## Computed minimum direct gaps for a set of crystals of three elements

In this example, 11 crystals of three elements are compared. Their minimum direct gaps were calculated with vdW-DF-cx, using SIESTA. For the relaxation of the crystal structures, which was done before these calculations, LDA had been used. The column of mean atomic mass was not produced by the calculations. It is simply worked out from the formula.

| crystal | minimum direct gap (eV) | mean atomic mass (u) |
|---|---|---|
| ScInO3 (R3c) | 3.01 | 42 |
| Ba3HfO5 (I4/mcm) | 2.78 | 74 |
| Ba3TiO5 (I4/mcm) | 2.65 | 60 |
| ZrTiO4 (Cmmm) | 2.33 | 34 |
| BaTiO3 (Amm2) | 2.30 | 47 |
| NaLaI4 (Pmc2_1) | 2.25 | 112 |
| LiLaI4 (Pmc2_1) | 2.12 | 109 |
| TaNO (P2_1/c) | 2.09 | 70 |
| LaAgI4 (Pmc2_1) | 1.98 | 126 |
| Ta3VO10 (Pm) | 1.64 | 54 |
| Na3LiS4 (P-3m1) | 1.35 | 26 |

A clear link between minimum direct gap and mean atomic mass is not apparent in this set of crystals. The table can be split into the 3 crystals that contain barium and the rest. The mean minimum direct gap is 2.58 eV for the first group and 2.10 eV for the second.